Crystals that contain selenium: band gaps

We use VASP 6.6.1 with r2SCAN+D4 to calculate the band gaps of 19 crystals that contain selenium. The table shows the results. The calculations use crystal structures that we relax beforehand with PBEsol. Unlike the other columns, the mean atomic mass is not a calculated result but follows from the formula.

| crystal | structure | mean atomic mass (u) | band gap (eV) |
|---|---|---|---|
| Hg5SeS4 | R3m | 121 | 0.0 |
| Cd4Te3Se | P6_3mc | 114 | 1.2 |
| Cd3Te2Se | C2 | 112 | 0.5 |
| Cd2TeSe | Pmc2_1 | 108 | 1.1 |
| La2CuAuSe4 | Pma2 | 107 | 1.3 |
| In2HgSe4 | I-4 | 107 | 1.0 |
| Bi2SeO2 | I4/mmm | 106 | 0.9 |
| Cd4HgSe5 | R3m | 105 | 0.5 |
| La4Cu2AgAuSe8 | P2 | 101 | 1.3 |
| Cd5TeSe4 | I-4m2 | 101 | 0.9 |
| MgHg2SeS2 | P3m1 | 95 | 0.2 |
| Cs2SiSe4 | C2/m | 87 | 2.2 |
| Zn2Cd5Se6S | R3m | 86 | 1.2 |
| Zn3Hg2SeS4 | Imm2 | 80 | 1.0 |
| Zn2Cd3TeSeS3 | P1 | 77 | 1.4 |
| Al2Se3 | R-3c | 58 | 2.0 |
| Mg4Te2SeS | P1 | 58 | 2.6 |
| LiSbSeO | R3m | 56 | 1.6 |
| Be8SeS7 | F-43m | 23 | 3.2 |

Crystals with a larger band gap tend to have a lower mean atomic mass. Cd4Te3Se does not follow this trend. Its band gap is larger than that of MgHg2SeS2 (1.2 eV against 0.2 eV), but its mean atomic mass is higher (114 u against 95 u). We find a further exception in La2CuAuSe4 and Zn3Hg2SeS4. Although La2CuAuSe4 has the larger band gap (1.3 eV for La2CuAuSe4, 1.0 eV for Zn3Hg2SeS4), its mean atomic mass of 107 u is higher than the 80 u of Zn3Hg2SeS4. Be8SeS7 has the largest band gap in the table (3.2 eV), and Hg5SeS4 has the smallest band gap (0.0 eV).